For this exercise we took 10 crystals that contain gadolinium and calculated their maximum atomic spin moments with LDA (VWN), using FLEUR MaX-R8.1. The results are in the table. The structures used here came from an earlier relaxation with PBEsol. The mean atomic mass depended only on the formula, so it was not part of the calculated results.

```
crystal,mean atomic mass (u),max. spin moment of an atom (μB)
GdN (zinc blende),86,6.90
GdZn (CsCl type),111,7.09
GdMg2Ni9 (R-3m),61,6.92
LaGdO3 (P3m1),69,6.88
GdScO3 (P3m1),50,6.87
Gd2MnCoPb2 (P-4m2),140,6.96
GdYO3 (P3m1),59,6.88
Gd2MgGe2 (P4/mbm),97,6.96
GdCo3B2 (P6/mmm),59,6.90
GdLuO3 (P3m1),76,6.88
```

Of all the crystals, GdZn had the largest maximum atomic spin moment (7.09 μB), while GdScO3 had the smallest (6.87 μB). The mean atomic mass and the maximum atomic spin moment tended to move together. Crystals whose mean atomic mass was higher mostly had a maximum atomic spin moment that was larger.

The trend did not hold for every pair. LaGdO3 had the higher mean atomic mass (69 u against 59 u), yet its maximum atomic spin moment (6.88 μB) was smaller than that of GdCo3B2 (6.90 μB). We split the table into two groups. The 4 crystals that contain oxygen had a mean maximum atomic spin moment of 6.88 μB, and the rest had a mean of 6.96 μB.